## Computed volume per atom, formation energy and band gap of crystals of space group I4_1md that contain sulfur

This table holds the volume per atom, formation energy and band gap that I calculated for 9 crystals of space group I4_1md that contain sulfur. The calculations were done with PBEsol in VASP 6.6.1. I did not calculate the mean atomic mass. It is taken from the formula of each crystal.

```
crystal  volume per atom (Å³)  mean atomic mass (u)  formation energy (eV/atom)  band gap (eV)
BaSrS3                  26.28                  64.2                     -1.6715            1.4
Ba2S3                   27.55                  74.2                     -1.7199            1.5
Sr2S3                   24.14                  54.3                     -1.6627            1.2
Ga2TeS2                 25.12                  66.2                     -0.5664            2.0
VGeS4                   18.53                  42.0                     -0.4544            0.0
GdAgSeS                 22.71                  94.0                     -1.2447            0.7
In2TeS2                 31.06                  84.3                     -0.4496            1.5
NbS                     15.13                  62.5                     -1.1032            0.0
V2SO2                   14.09                  33.2                     -1.5780            0.0
```

In most cases I see a larger band gap go along with a larger volume per atom. This does not hold for Ba2S3 and Ga2TeS2. Although Ba2S3 has the larger volume per atom (27.55 Å³ against 25.12 Å³), its band gap of 1.5 eV is smaller than that of Ga2TeS2, 2.0 eV.